Gallium-doped crystals that contain sulfur: substitution energy and change in volume per atom

The calculations used r2SCAN in the unnamed code and cover 9 gallium-doped crystals that contain sulfur. For each, the table gives the substitution energy and change in volume per atom.

| crystal | crystal structure | defect | substitution energy (eV) | change in volume (%) |
|---|---|---|---|---|
| ZnS | P6_3mc | Ga-doped, cell of 32 atoms | 1.9 | 1.4 |
| Zn2CdHgS4 | P3m1 | Ga-doped, cell of 32 atoms | 1.4 | 1.4 |
| ZnCd3Te2S2 | Cmm2 | Ga-doped, cell of 32 atoms | 1.2 | 1.1 |
| CdS | wurtzite | Ga-doped, cell of 36 atoms | 1.1 | −0.3 |
| TiSnS4 | Imma | Ga-doped, cell of 36 atoms | 0.4 | −1.6 |
| In2CS | R3m | Ga-doped, cell of 52 atoms | −0.4 | −0.8 |
| Ag2GeS3 | Cmc2_1 | Ga-doped, cell of 36 atoms | −0.5 | −0.5 |
| HgS | zinc blende | Ga-doped, cell of 54 atoms | −1.1 | −0.4 |
| Cu2GeSe2S | Imm2 | Ga-doped, cell of 30 atoms | −1.2 | −0.5 |

A mean change in volume per atom of 1.3 % is found for the 3 crystals that contain zinc, while the other crystals average −0.7 %. Crystals with a larger change in volume per atom tend to have a higher substitution energy as well. Ga-doped HgS and Ga-doped TiSnS4 run against this tendency. Ga-doped HgS has the larger change in volume per atom of the two (−0.4 % against −1.6 %), yet its substitution energy is lower (−1.1 eV against 0.4 eV). The defects carry no charge. Their energies are referenced to the pure elements, with which atoms are exchanged.